For 18 crystals that contain boron, the maximum atomic spin moments were calculated in VASP at the PBE+U level and are listed in the table. The mean atomic mass is not a calculated result. It follows from the formula.

| crystal | structure | mean atomic mass (u) | max. spin moment of an atom (μB) |
|---|---|---|---|
| GdOs2B2 | Fddd | 111.9 | 6.89 |
| EuRe4B4 | P4_2/n | 104.4 | 6.65 |
| Gd2WBC | P4_2/mnm | 104.2 | 6.93 |
| Gd3AuB4 | Immm | 89.0 | 6.96 |
| Gd2Rh2Ru3B4 | Pbam | 78.8 | 6.89 |
| EuNi4B | P6/mmm | 66.3 | 6.68 |
| Gd2PtB10 | Pbam | 47.5 | 6.88 |
| FeAgBO3 | P-1 | 37.1 | 3.73 |
| EuGd3B24 | P4/mmm | 31.5 | 6.89 |
| SrMn2B2O7 | R32 | 27.6 | 4.06 |
| KFeBO3 | P2_12_12_1 | 25.6 | 3.73 |
| CaCr2B2O7 | R-3c | 23.1 | 2.83 |
| Co4B6O13 | I-43m | 22.1 | 2.70 |
| Na3V3B2O12 | P31m | 21.8 | 0.00 |
| CaVB3O7 | Cmme | 19.6 | 1.91 |
| Na3CoB3O7 | P-1 | 19.5 | 2.70 |
| VB2O4F | P3_2 | 19.4 | 1.95 |
| MgMnB3O7 | Cmme | 18.6 | 3.88 |

At the two ends of the maximum atomic spin moment range are Gd3AuB4, with 6.96 μB, and Na3V3B2O12, with 0.00 μB. The mean atomic mass mostly follows the maximum atomic spin moment. A crystal whose maximum atomic spin moment is larger usually also has a higher mean atomic mass. An exception appears with MgMnB3O7, whose maximum atomic spin moment of 3.88 μB exceeds that of Co4B6O13 (2.70 μB). Its mean atomic mass, 18.6 u, is nevertheless lower than that of Co4B6O13, 22.1 u. Gd2WBC and Gd2PtB10 are almost equal in maximum atomic spin moment, 6.93 μB and 6.88 μB, while the mean atomic mass is 104.2 u for Gd2WBC and 47.5 u for Gd2PtB10.